## Crystals of space group Pmn2_1, calculated minimum direct gaps

The minimum direct gaps of 10 crystals of space group Pmn2_1 in this table come from SCAN calculations in VASP. All geometries come from an earlier relaxation with PBE. The atomic mass column is taken from the chemical formula alone.

```
crystal    minimum direct gap (eV)  mean atomic mass (u)
Sn2SeS                        1.25                    87
In2SeS                        1.72                    85
Cd2SeS                        1.01                    84
Zn2SeS                        1.90                    60
LiAgCl2                       2.72                    46
ScCuS2                        0.82                    43
GeSnO4                        1.28                    43
Li2ZnSnS4                     2.20                    41
Li2AlAgN2                     0.70                    29
SrCaH4                        4.24                    22
```

No clear trend links the mean atomic mass to the minimum direct gap in these crystals. Minimum direct gap ranges from 0.70 eV for Li2AlAgN2 to 4.24 eV for SrCaH4.